**Crystals that contain aluminium compared by formation energy, effective electron mass and volume per atom**

I calculated the formation energy, effective electron mass and volume per atom for 16 crystals that contain aluminium with PBEsol, using VASP 6.6.1, and put the results in the table below. The values for mean atomic mass follow from the formula alone and weren't calculated.

```
crystal              formation energy (eV/atom)  electron mass (mₑ)  mean atomic mass (u)  volume per atom (Å³)
AlB2N3 (Cmc2_1)                         -1.2709                0.46                 15.10                  7.18
Al7GaN8 (P4/mmm)                        -1.2516                0.68                 23.17                  8.43
YAl4BN6 (P3m1)                          -1.1642                0.39                 24.31                 10.78
YAl3O6 (R3)                             -3.2113                0.43                 26.58                  9.61
YScAl2O6 (P4/mmm)                       -3.1623                0.66                 28.38                  9.68
YAlO3 (I4/mcm)                          -3.4261                0.63                 32.78                  9.99
AlGaCu2O4 (Imm2)                        -1.7739                0.55                 35.97                 10.44
YAlN2 (R3m)                             -1.2757                0.25                 35.98                 14.05
Al2In2BN5 (I-4m2)                       -0.5609                0.19                 36.44                 11.22
AlGaS3 (R-3c)                           -0.7538                0.34                 38.58                 18.12
Y3Al3In2N8 (Cm)                         -0.9993                0.47                 43.09                 11.73
ScTa2AlO8 (P2)                          -3.1378                1.82                 46.82                 10.83
Y2AlInN4 (Pmm2)                         -1.1036                0.46                 46.96                 12.48
Al2Ga2B3As7 (I-4m2)                     -0.0359                0.30                 53.59                 18.59
Al4SbAs3 (Amm2)                         -0.3250                0.14                 56.81                 24.46
Al2Cu2Te3S (C2)                         -0.4009                0.16                 74.49                 24.40
```

Crystals with a larger volume per atom mostly have a higher mean atomic mass as well, though not in every case. YAlN2 doesn't fit that tendency. Its volume per atom is larger than that of ScTa2AlO8 (14.05 Å³ against 10.83 Å³), yet its mean atomic mass is lower (35.98 u against 46.82 u). Of all the crystals listed, Al4SbAs3 has the largest volume per atom and AlB2N3 the smallest volume per atom: 24.46 Å³ and 7.18 Å³, respectively.